### Surface energy and mean nearest-neighbour distance for a set of films that contain titanium

The following table presents calculated values of the surface energy and mean nearest-neighbour distance for 15 films that contain titanium. The calculations were performed in SevenNet 0.13.0 with SevenNet-l3i5.

```
crystal         crystal structure    film  surface energy (J/m²)  mean nearest-neighbour distance (Å)
HfTiNb2C4(010)               C2/m   7.9 Å                  2.875                                2.154
ZrTiSi2(010)               Pmc2_1   5.1 Å                  1.961                                2.527
TiSi(010)                    Cmmm   8.2 Å                  1.231                                2.636
TiC(110)              zinc blende   8.4 Å                  1.768                                1.998
Ti2Co(110)                 I4/mmm  10.4 Å                  1.569                                2.525
TiNi3(0001)              P6_3/mmc   6.2 Å                  1.820                                2.497
TiSe(10-10)             NiAs type   8.7 Å                  0.503                                2.519
SrTiO3(100)                I4/mcm  11.1 Å                  0.901                                2.003
Ti2N(101)                  rutile   5.1 Å                  1.711                                2.017
TiW2(100)                    Fmmm   9.5 Å                  3.775                                2.616
TiGa3(100)                 I4/mmm   7.6 Å                  1.218                                2.694
TiN(001)                rock salt   4.2 Å                  1.275                                1.988
Ti3Se4(0001)               P6_3/m   8.9 Å                  0.668                                2.502
HfTiSi2(100)               Pmn2_1   3.7 Å                  1.976                                2.496
TiNbSi2(010)                 Immm   9.1 Å                  1.190                                2.626
```

Within this table, the mean nearest-neighbour distance and the surface energy show no clear relation to each other. A similar mean nearest-neighbour distance, 2.519 Å for TiSe(10-10) and 2.496 Å for HfTiSi2(100), does not imply a similar surface energy: the values are 0.503 J/m² and 1.976 J/m². The surface energy ranges from 0.503 J/m² for TiSe(10-10) to 3.775 J/m² for TiW2(100).